## The refractive index, bulk modulus, band gap and Debye temperature of crystals of space group R-3

The 10 crystals of space group R-3 in the following table are characterised by their refractive index, bulk modulus, band gap and Debye temperature, each value being the result of a calculation with r2SCAN in the unnamed plane-wave code.

<table>
<tr><th>crystal</th><th>long-wavelength refractive index</th><th>bulk modulus (GPa)</th><th>band gap (eV)</th><th>elastic Debye temperature (K)</th></tr>
<tr><td>Al3GaO6</td><td>1.776</td><td>206.03</td><td>5.7</td><td>845</td></tr>
<tr><td>ScAl3O6</td><td>1.822</td><td>197.33</td><td>5.6</td><td>884</td></tr>
<tr><td>MgGeO3</td><td>1.838</td><td>188.30</td><td>4.9</td><td>723</td></tr>
<tr><td>NaNbO3</td><td>1.935</td><td>87.10</td><td>4.6</td><td>454</td></tr>
<tr><td>Al3InO6</td><td>1.804</td><td>194.39</td><td>4.6</td><td>748</td></tr>
<tr><td>LiNbO3</td><td>2.038</td><td>90.56</td><td>4.4</td><td>453</td></tr>
<tr><td>MgTiO3</td><td>2.094</td><td>178.89</td><td>4.1</td><td>754</td></tr>
<tr><td>MgSnO3</td><td>1.889</td><td>160.11</td><td>3.5</td><td>574</td></tr>
<tr><td>Li2TaNbO6</td><td>2.300</td><td>154.21</td><td>3.3</td><td>631</td></tr>
<tr><td>Ca2ScBiO6</td><td>2.090</td><td>130.19</td><td>2.9</td><td>505</td></tr>
</table>

Of the crystals listed, Li2TaNbO6 has the highest refractive index, 2.300, and Al3GaO6 the lowest, at 1.776. Comparing the refractive index with the band gap, one finds that a higher refractive index goes with a smaller band gap in most of the table. The tendency does not hold everywhere. Compared with MgSnO3, LiNbO3 has the higher refractive index (2.038 against 1.889) but a band gap that is larger, 4.4 eV against 3.5 eV.